## Table of gap between filled and empty levels and change in volume per atom for point defects in crystals that contain oxygen

This section reports the gap between filled and empty levels and change in volume per atom of 10 point defects in crystals that contain oxygen. The values were calculated with the unnamed plane-wave code, using B3LYP.

\begin{tabular}{lrrrr}
\hline
crystal & crystal structure & defect & gap between filled and empty levels (eV) & change in volume (\%) \\
\hline
MgGeO3 & R-3 & Na-doped, cell of 40 atoms & 0.0 & 1.7 \\
Ca3SiO & Imma & 8.33\% S & 1.3 & 3.0 \\
SrTiO3 & I4/mcm & Se-doped, cell of 40 atoms & 3.2 & 7.8 \\
SnO2 & Pa-3 & Ge-doped, cell of 48 atoms & 2.5 & -1.4 \\
GaInO3 & P6\_3/mmc & 25\% Al & 3.4 & -1.5 \\
In2Ge2O7 & Fd-3m & Si-doped, cell of 44 atoms & 3.1 & -1.2 \\
Sr2GeO4 & Ama2 & Ba-doped, cell of 28 atoms & 5.3 & 1.9 \\
Ca3SnO & Pm-3m & Ge-doped, cell of 40 atoms & 0.9 & -0.8 \\
SrSc2O4 & Cmcm & Lu-doped, cell of 42 atoms & 4.8 & 1.1 \\
Al4Bi2O9 & Pbam & S-doped, cell of 30 atoms & 4.0 & 4.5 \\
\hline
\end{tabular}

No tendency linking the gap between filled and empty levels to the change in volume per atom could be identified from these data.